## Results for point defects in crystals that contain indium: maximum atomic spin moment and gap between filled and empty levels

This report covers 7 point defects in crystals that contain indium. For each of them I calculated the maximum atomic spin moment and gap between filled and empty levels with HSE06 in the unnamed code, and the table gives the values. Before these calculations, the structures had been relaxed with r2SCAN.

| crystal | crystal structure | defect | max. spin moment of an atom (μB) | gap between filled and empty levels (eV) |
|---|---|---|---|---|
| TaInO4 | P2/c | 3.12% H | 0.149 | 0.83 |
| CuInS2 | I-42d | Fe-doped, cell of 32 atoms | 3.872 | 1.24 |
| AlGa2InO6 | R3 | Hg-doped, cell of 40 atoms | 0.191 | 0.00 |
| In2CdO4 | spinel | 6.25% Mg | 0.122 | 0.20 |
| InGaZnO4 | R3m | Au-doped, cell of 28 atoms | 0.951 | 1.83 |
| In2O3 | R-3c | As-doped, cell of 40 atoms | 0.395 | 1.12 |
| Ga3InN4 | P6_3mc | N interstitial, cell of 49 atoms | 0.249 | 1.42 |

Of the crystals in the table, Au-doped InGaZnO4 has the largest gap between filled and empty levels (1.83 eV) and Hg-doped AlGa2InO6 the smallest gap between filled and empty levels (0.00 eV). Broadly, a crystal with a larger maximum atomic spin moment also has a larger gap between filled and empty levels in these results. I note an exception in Fe-doped CuInS2 compared with Au-doped InGaZnO4: its maximum atomic spin moment is larger (3.872 μB versus 0.951 μB), while its gap between filled and empty levels is smaller (1.24 eV versus 1.83 eV).